Computed minimum direct gaps for crystals that contain silicon

We calculated the minimum direct gaps of 10 crystals that contain silicon with HSEsol, using VASP, and the results are given below. Structural relaxation had been done separately, with PBEsol. The mean atomic mass came from the formula, not from the calculations.

| crystal | mean atomic mass (u) | minimum direct gap (eV) |
|---|---|---|
| SiSn (P3m1) | 73 | 0.9 |
| SiGe3 (P-4m2) | 61 | 1.2 |
| Si2Ge3 (R-3m) | 55 | 1.3 |
| Si3Sn (R3m) | 51 | 0.9 |
| MgSiAs2 (I-42d) | 51 | 1.7 |
| Si4GePbN8 (Pm) | 36 | 3.0 |
| Si9Ge (I-4) | 33 | 1.8 |
| TiSiO4 (Cmmm) | 23 | 2.6 |
| TiSi3C4 (P-4m2) | 23 | 2.2 |
| SiC (P3m1) | 20 | 3.9 |

As a tendency, crystals with a larger minimum direct gap showed a lower mean atomic mass. One exception was Si4GePbN8: its minimum direct gap was larger than that of TiSi3C4 (3.0 eV against 2.2 eV), yet its mean atomic mass was higher (36 u against 23 u).